Crystals of space group Imm2 that contain boron: lattice parameter a and maximum zone-centre phonon frequency without LO shift

The values in this table are lattice parameter a and maximum zone-centre phonon frequency without LO shift for 16 crystals of space group Imm2 that contain boron, calculated in UPET 0.3.1 at the PET-OMat-S level.

```
crystal     a (Å)  max. phonon at Γ, no LO shift (cm⁻¹)
In2BSb3    4.3012                                   511
GaInBAs3   3.8856                                   542
InB2Sb2As  3.8835                                   569
In2BAs3    3.9741                                   575
GaB2Sb2As  3.8295                                   593
GaInBP3    3.7010                                   615
GaB2As3    3.5900                                   620
B5Sb3As2   3.6069                                   647
YScBN3     3.0988                                   676
Ga2WB2     3.1956                                   788
Al2WB2     3.1720                                   808
GaInBN3    3.0360                                   880
CrAl2B2    3.0834                                   941
CrGa2B2    3.1214                                   943
B3P2N      3.0084                                   963
B5As2N3    2.8963                                   991
```

In most cases, a crystal whose lattice parameter a is larger has a maximum zone-centre phonon frequency without LO shift that is lower. Al2WB2 goes against this. Its lattice parameter a is larger than that of YScBN3 (3.1720 Å against 3.0988 Å), yet its maximum zone-centre phonon frequency without LO shift is higher (808 cm⁻¹ against 676 cm⁻¹). The maximum zone-centre phonon frequency without LO shift decreases step by step along GaInBN3 880 cm⁻¹, GaInBP3 615 cm⁻¹, GaInBAs3 542 cm⁻¹, where one element goes down the group.